Calculated band gap and ionisation energy of sheets that contain hafnium

The following values of the band gap and ionisation energy refer to 10 sheets that contain hafnium and were obtained from LDA calculations performed with GPAW 26.7.0. The crystal structures had been relaxed with PBE+D3(BJ) before these calculations were performed.

| crystal | form | band gap (eV) | ionisation energy (eV) |
|---|---|---|---|
| ZrHfSe4 | 2 layers | 0.220 | 5.67 |
| HfSe2 | parallel, Se over Se | 0.224 | 5.63 |
| Zr2HfSe6 | single layer | 0.233 | 5.64 |
| ZrHf2TiS8 | 2 layers | 0.423 | 6.34 |
| HfSeS | 4 layers | 0.444 | 5.89 |
| HfPt2Se6 | 2 layers | 0.495 | 5.45 |
| Hf4Se3S5 | 3 layers | 0.534 | 6.08 |
| HfSn2S6 | single layer | 0.799 | 6.71 |
| HfS2 | turned 180°, S over S | 0.856 | 6.49 |
| Zr3HfS8 | single layer | 0.972 | 6.55 |

The band gap ranges from 0.220 eV for ZrHfSe4 to 0.972 eV for Zr3HfS8. A tendency can be seen for the ionisation energy to be higher in those crystals whose band gap is larger. One departure from this pattern concerns HfPt2Se6 and ZrHfSe4. The band gap of HfPt2Se6 is larger (0.495 eV against 0.220 eV), while its ionisation energy is lower (5.45 eV against 5.67 eV). Averaged over the 6 crystals that contain selenium, the band gap is 0.358 eV. For the others it is 0.762 eV.